In Quantum ESPRESSO 7.5, with LDA, the density and mean nearest-neighbour distance were calculated for 9 crystals that contain molybdenum, and the table reports the results.

| crystal | density (g/cm³) | mean nearest-neighbour distance (Å) |
|---|---|---|
| BaSrMo2O8 (I-4) | 5.11 | 1.9069 |
| Sr2VMoO6 (P4/mmm) | 6.07 | 2.0570 |
| BaSrZnMoO6 (R-3m) | 6.48 | 2.0918 |
| MoTeS (R3m) | 7.11 | 2.4989 |
| W2MoSi5Ge (C2) | 9.38 | 2.5461 |
| Al2Ru3Mo3 (R32) | 9.54 | 2.4695 |
| RuMoN2 (P4/mmm) | 9.73 | 2.1117 |
| GaMo3 (Pm-3n) | 10.23 | 2.5114 |
| NbMo5 (Cmmm) | 10.32 | 2.6900 |

The mean nearest-neighbour distance and the density tend to rise together: crystals with a larger mean nearest-neighbour distance mostly show a higher density. With a mean nearest-neighbour distance of 2.4989 Å, MoTeS exceeds RuMoN2 (2.1117 Å) in this respect, yet the density of MoTeS, 7.11 g/cm³, is lower than that of RuMoN2, 9.73 g/cm³. The 3 crystals that contain oxygen have a mean density of 5.89 g/cm³, the others one of 9.38 g/cm³. The density ranges from 5.11 g/cm³ for BaSrMo2O8 to 10.32 g/cm³ for NbMo5. Nearly equal in mean nearest-neighbour distance, at 2.0918 Å and 2.1117 Å, BaSrZnMoO6 and RuMoN2 still differ clearly in density, at 6.48 g/cm³ and 9.73 g/cm³.